# Data on minimum optical phonon frequency, maximum zone-centre phonon frequency without LO shift, volume per atom and density for crystals of two elements

Covered here: 8 crystals of two elements, each with its minimum optical phonon frequency, maximum zone-centre phonon frequency without LO shift, volume per atom and density as calculated by LAK in VASP.

```
crystal               min. optical phonon at Γ (cm⁻¹)  max. phonon at Γ, no LO shift (cm⁻¹)  volume per atom (Å³)  density (g/cm³)
WMo (Cmmm)                                     118.09                                 234.6                 16.24             14.3
TaB2 (P6/mmm)                                  402.39                                 797.2                  9.31             12.0
NbBi (I4_1md)                                   72.27                                 186.0                 24.38             10.3
NbP (I4_1md)                                   185.43                                 381.0                 16.35              6.3
Mg3Pd (Cu3Au type)                             116.14                                 319.1                 18.61              4.0
Mg3Sb2 (P-3m1)                                  74.57                                 249.3                 26.86              3.9
Rb2Se (antifluorite)                            78.25                                 106.1                 43.65              3.2
AlP (wurtzite)                                 130.30                                 446.6                 20.77              2.3
```

As a rule, though not always, the entries with a higher maximum zone-centre phonon frequency without LO shift also show a higher minimum optical phonon frequency. NbBi and Rb2Se run against this tendency: NbBi has the higher maximum zone-centre phonon frequency without LO shift of the two (186.0 cm⁻¹ against 106.1 cm⁻¹), yet its minimum optical phonon frequency is lower (72.27 cm⁻¹ against 78.25 cm⁻¹). At 402.39 cm⁻¹, the minimum optical phonon frequency of TaB2 is the highest listed. NbBi sits at the other end with 72.27 cm⁻¹.